### Table of substitution energy and maximum gap near the Fermi level for point defects in crystals that contain barium

The table lists the substitution energy and maximum gap near the Fermi level of 13 point defects in crystals that contain barium. All values were calculated with HSE06 in the unnamed code.

\begin{tabular}{lrrrr}
\hline
crystal & crystal structure & defect & substitution energy (eV) & max. gap near the Fermi level (eV) \\
\hline
Ba2MgP2 & Ibam & O-doped, cell of 30 atoms & -0.8 & 1.300 \\
BaGeB2O6 & R-3 & P-doped, cell of 40 atoms & 6.9 & 2.629 \\
Ba2ZnAsN & P2\_1/m & In-doped, cell of 40 atoms & 1.1 & 1.040 \\
BaSi2 & Pnma & Au-doped, cell of 48 atoms & 0.9 & 0.539 \\
BaY2O4 & spinel & Ca-doped, cell of 56 atoms & -0.4 & 4.904 \\
Ba2In2O5 & Ima2 & Zn-doped, cell of 36 atoms & 2.7 & 1.752 \\
BaScCuSe3 & Cmcm & Cl-doped, cell of 36 atoms & 0.7 & 1.567 \\
BaMoO4 & I4\_1/a & Ti-doped, cell of 24 atoms & 2.3 & 3.117 \\
BaMgF4 & Cmc2\_1 & Cu-doped, cell of 24 atoms & 5.5 & 4.887 \\
Ba2LaNbO6 & C2/m & S-doped, cell of 40 atoms & 2.8 & 4.195 \\
BaWO4 & I4\_1/a & P-doped, cell of 24 atoms & 6.0 & 1.854 \\
BaCuSi2P3 & P2\_1/m & Al-doped, cell of 28 atoms & 0.3 & 0.783 \\
BaAl2Se2S2 & Cccm & O-doped, cell of 28 atoms & -1.9 & 4.230 \\
\hline
\end{tabular}

The substitution energy does not follow the maximum gap near the Fermi level in any clear way in this table. The maximum gap near the Fermi level of Ca-doped BaY2O4 is 4.904 eV, the largest in the table. The maximum gap near the Fermi level of Au-doped BaSi2 is 0.539 eV, the smallest.

The defect energies assume exchange of atoms with the pure elements. The defects are neutral.